Crystals of space group Pmmm that contain platinum: lattice parameter c, lattice parameter b, Fermi velocity and maximum atomic spin moment

Below are the lattice parameter c, lattice parameter b, Fermi velocity and maximum atomic spin moment of 6 crystals of space group Pmmm that contain platinum. All values come from vdW-DF-cx calculations run in SIESTA.

\begin{tabular}{lrrrr}
\hline
crystal & c (Å) & b (Å) & mean Fermi velocity (×10⁵ m/s) & max. spin moment of an atom (μB) \\
\hline
Fe2NiPt & 5.182 & 3.62 & 4.048 & 2.745 \\
MnNiPdPt & 3.829 & 3.80 & 3.168 & 3.476 \\
CoNiPdPt & 3.793 & 3.77 & 2.652 & 1.845 \\
Co2NiPt & 5.110 & 3.58 & 2.780 & 1.728 \\
FeNiPdPt & 3.829 & 3.81 & 3.126 & 3.107 \\
Mn2NiPt & 5.800 & 3.17 & 4.028 & 3.726 \\
\hline
\end{tabular}

Where the Fermi velocity is higher, the lattice parameter c is mostly larger too. The tendency does not hold for MnNiPdPt and Co2NiPt. Although the Fermi velocity of MnNiPdPt, 3.168 ×10⁵ m/s, is higher than that of Co2NiPt, 2.780 ×10⁵ m/s, its lattice parameter c of 3.829 Å is smaller than the 5.110 Å of Co2NiPt. Splitting the table gives a mean Fermi velocity of 2.982 ×10⁵ m/s for the 3 crystals that contain palladium and 3.619 ×10⁵ m/s for all others.